Below are 9 point defects in crystals that contain gallium. Their maximum shift of a host atom and outward shift of the neighbours were calculated with MACE-MPA-0. The program was MACE.

| crystal | crystal structure | defect | max. shift of a host atom (Å) | mean outward shift of neighbours (Å) |
|---|---|---|---|---|
| Ga3In2As5 | Imm2 | In vacancy, cell of 29 atoms | 0.44 | -0.35 |
| Al3Ga2Sb5 | Cm | Al vacancy (site 2 of 3), cell of 29 atoms | 0.27 | -0.24 |
| RbHf2GaO6 | P4/mmm | Ga-on-Hf antisite, cell of 30 atoms | 0.07 | -0.03 |
| Al2GaIn2As5 | R3m | Al-on-As antisite (next to 4 In), cell of 30 atoms | 0.04 | 0.00 |
| MgScGaO4 | R3m | Mg-on-Ga antisite, cell of 28 atoms | 0.10 | 0.07 |
| Ga3In2Sb2As3 | R3m | Sb-on-In antisite (next to 1 As and 3 Sb), cell of 30 atoms | 0.10 | 0.07 |
| AlGa2In3N6 | Cm | N vacancy (next to 1 Al, 2 Ga and 1 In), cell of 35 atoms | 0.74 | 0.14 |
| ScAl2GaP4 | P4/mmm | P vacancy (next to 4 Al, 1 Ga and 1 Sc), +3% biaxial strain in the (001) plane, cell of 31 atoms | 0.20 | 0.18 |
| YGa2BiO6 | R3 | Ga vacancy (site 1 of 2), cell of 29 atoms | 0.39 | 0.27 |

No crystal in the table has an outward shift of the neighbours above that of the Ga vacancy in YGa2BiO6, which is 0.27 Å. No crystal has one below that of the In vacancy in Ga3In2As5, which is -0.35 Å. Compare the outward shift of the neighbours with the maximum shift of a host atom. No clear pattern appears.